For this numerical experiment the formation energy and band gap of 10 crystals that contain zinc were calculated with PBEsol, using GPAW 26.7.0, and the results are collected in the following table. The column giving the mean atomic mass is determined by the formula of each crystal rather than by the calculations. The band gaps obtained here with PBEsol are likely smaller than measured ones, as is usual for this method. Calculations of this kind do not show whether all of these crystals can actually be made, and some of them exist only on paper.

| crystal | structure | formation energy (eV/atom) | band gap (eV) | mean atomic mass (u) |
|---|---|---|---|---|
| ZnCN2 | I-42d | −0.09 | 3.5 | 26.35 |
| Ti2ZnCdO6 | R3 | −2.38 | 3.1 | 36.95 |
| Mg3Zn3Se2S4 | Cm | −0.94 | 1.5 | 46.27 |
| Zn4Te3Se | Amm2 | −0.45 | 0.7 | 90.41 |
| ZnPdP4 | Pc | −0.25 | 0.5 | 49.28 |
| Zn3TeN4 | Pmn2_1 | 0.15 | 0.4 | 47.47 |
| ZnCd2CuGe2O8 | Pm | −1.30 | 0.4 | 44.79 |
| SrZrZn6Ge3 | P-6 | −0.29 | 0.0 | 71.73 |
| ZnPb2TeSe2 | Immm | −0.36 | 0.0 | 127.55 |
| ZnAl3Pd2Pt2 | Fmm2 | −0.83 | 0.0 | 93.67 |

On the whole, the band gap is smaller where the mean atomic mass is higher, even if not every pair of crystals follows this pattern. One pair that departs from this trend is Zn4Te3Se and Zn3TeN4. Although the mean atomic mass of Zn4Te3Se is higher (90.41 u compared with 47.47 u), its band gap of 0.7 eV is larger than the 0.4 eV found for Zn3TeN4.